### Calculated maximum gap near the Fermi level and maximum atomic spin moment of point defects in crystals that contain nitrogen

The table below summarises the maximum gap near the Fermi level and maximum atomic spin moment of 15 point defects in crystals that contain nitrogen. All values were obtained from r2SCAN+rVV10 calculations performed in the unnamed plane-wave code. The calculations employ structures relaxed in advance with r2SCAN.

| crystal | crystal structure | defect | max. gap near the Fermi level (eV) | max. spin moment of an atom (μB) |
|---|---|---|---|---|
| Ge2SnN4 | P2_1/m | Ge vacancy (site 1 of 2), cell of 27 atoms | 0.4 | 0.66 |
| YN | P6_3/mmc | C-doped, cell of 48 atoms | 0.5 | 0.54 |
| Al2Ga3InN6 | Cm | 25% Mn | 0.6 | 3.23 |
| Mg2InSbN4 | Pmn2_1 | Ag-doped, cell of 64 atoms | 0.6 | 0.26 |
| Ag3SeNO3 | R3c | P-doped, cell of 32 atoms | 0.9 | 0.23 |
| YAlGa4N6 | Cm | Ga vacancy (site 2 of 2), cell of 35 atoms | 1.3 | 0.57 |
| ScAlN2 | Pna2_1 | N vacancy (site 2 of 2), cell of 31 atoms | 1.3 | 0.09 |
| Ge3N4 | P31c | N vacancy (site 2 of 4), cell of 27 atoms | 1.5 | 0.05 |
| Al3BN4 | Cmc2_1 | Fe-doped, cell of 48 atoms | 1.6 | 3.47 |
| ScAl2N3 | P6_3mc | Sc interstitial, cell of 49 atoms | 1.8 | 0.33 |
| SiGeSnN4 | P2_1/m | 25% B | 1.8 | 0.33 |
| AlGaB4N6 | Cm | Pb-doped, cell of 72 atoms | 1.9 | 0.22 |
| CaCN2 | R-3m | C vacancy, cell of 51 atoms | 2.0 | 0.35 |
| Al2GaN3 | P3m1 | Cd-doped, cell of 48 atoms | 2.7 | 0.22 |
| AlN | wurtzite | far pair of Na dopants, cell of 48 atoms | 2.9 | 0.58 |

The maximum gap near the Fermi level and the maximum atomic spin moment do not appear to be related in any systematic way here. Of the crystals considered, AlN (far pair of Na dopants) has the largest maximum gap near the Fermi level, at 2.9 eV, whereas the Ge vacancy in Ge2SnN4 has the smallest, at 0.4 eV.